Computed Poisson's ratio, transverse speed of sound and maximum atomic spin moment for a set of crystals that contain nickel

We report the Poisson's ratio, transverse speed of sound and maximum atomic spin moment of 7 crystals that contain nickel. Every value results from a calculation with PBEsol in VASP.

| crystal | structure | Poisson's ratio | transverse speed of sound (km/s) | max. spin moment of an atom (μB) |
|---|---|---|---|---|
| NiPd | P6/mmm | 0.352 | 2.4 | 0.8 |
| ZnNiPt2 | P4/mmm | 0.343 | 2.2 | 0.2 |
| NiCu | P4/mmm | 0.342 | 2.7 | 0.5 |
| Fe2CoNi | Pmmm | 0.322 | 2.9 | 2.5 |
| CoNi2Cu | Pmm2 | 0.311 | 3.1 | 1.7 |
| MnNiAs2O6 | R3m | 0.300 | 3.1 | 2.9 |
| Mn2CoNi | P4/mmm | 0.294 | 3.3 | 3.2 |

The maximum atomic spin moment and the transverse speed of sound follow a common trend: where the maximum atomic spin moment is larger, the transverse speed of sound is usually higher too. Compared with NiCu, NiPd has a larger maximum atomic spin moment (0.8 μB against 0.5 μB), yet a lower transverse speed of sound (2.4 km/s against 2.7 km/s), contrary to the trend. Averaged over the 3 crystals that contain cobalt, the maximum atomic spin moment is 2.5 μB. The other crystals give a mean of 1.1 μB. The maximum atomic spin moment ranges from 0.2 μB for ZnNiPt2 to 3.2 μB for Mn2CoNi.